## Results for crystals of 5 elements: volume per atom and estimated Vickers hardness

Below are 7 crystals of 5 elements with their volume per atom and estimated Vickers hardness, each calculated with MACE-MPA-0+D3(BJ) using MACE.

```
crystal,structure,volume per atom (Å³),estimated Vickers hardness (GPa)
AlIn2Si3C3N3,P31m,11.72,14.56
Al3Ga2InAs5P,Cm,23.22,5.14
Al4Ga2Sb3AsP2,P1,24.37,4.99
Al3In3SbAs2P3,Cm,25.06,4.45
AlGa3In2Sb2As4,Cm,26.58,3.98
AlGa3In2Sb3As3,Cm,27.44,3.82
AlGaIn2Sb3As,Pmm2,29.92,3.23
```

No crystal here exceeds AlGaIn2Sb3As in volume per atom (29.92 Å³), and none falls below AlIn2Si3C3N3 (11.72 Å³). The order by volume per atom is the exact reverse of the order by estimated Vickers hardness.